# Fermi velocity and density of states near the Fermi level across a set of crystals that contain palladium

For 9 crystals that contain palladium, we calculated the Fermi velocity and density of states near the Fermi level with AM05, running Quantum ESPRESSO. Here is what came out. Before these calculations, we relaxed all structures with r2SCAN. The mean atomic mass is given by the formula of each crystal and is not an output of the calculations.

| crystal | mean Fermi velocity (×10⁵ m/s) | DOS within 0.2 eV of the Fermi level (states/eV per atom) | mean atomic mass (u) |
|---|---|---|---|
| Zn2CuPd (P4/mmm) | 8.6 | 0.3 | 75 |
| PdGe (NiAs type) | 8.2 | 0.4 | 90 |
| FeNi2Pd (R3m) | 2.5 | 1.3 | 70 |
| NbPd3 (I4/mmm) | 4.5 | 0.5 | 103 |
| CoPdPtW (Pmmm) | 2.3 | 1.5 | 136 |
| CuPd2Ge (Heusler) | 7.1 | 0.5 | 87 |
| CuPd2Sn (Heusler) | 8.9 | 0.4 | 99 |
| PdGe (zinc blende) | 9.1 | 0.5 | 90 |
| FeCoPdPt (Pmmm) | 3.4 | 0.8 | 104 |

None of the other crystals reaches the Fermi velocity of PdGe (zinc blende), which is 9.1 ×10⁵ m/s, and none goes below that of CoPdPtW, which is 2.3 ×10⁵ m/s. On the whole, the Fermi velocity goes down as the density of states near the Fermi level goes up, although some crystals may not fit the trend. Compare PdGe (zinc blende) with PdGe (NiAs type). The density of states near the Fermi level is higher for PdGe (zinc blende) (0.5 states/eV per atom against 0.4 states/eV per atom), but the Fermi velocity of PdGe (zinc blende) is higher (9.1 ×10⁵ m/s against 8.2 ×10⁵ m/s). The mean Fermi velocity is 8.2 ×10⁵ m/s among the 3 crystals that contain copper and 5.0 ×10⁵ m/s among those that don't.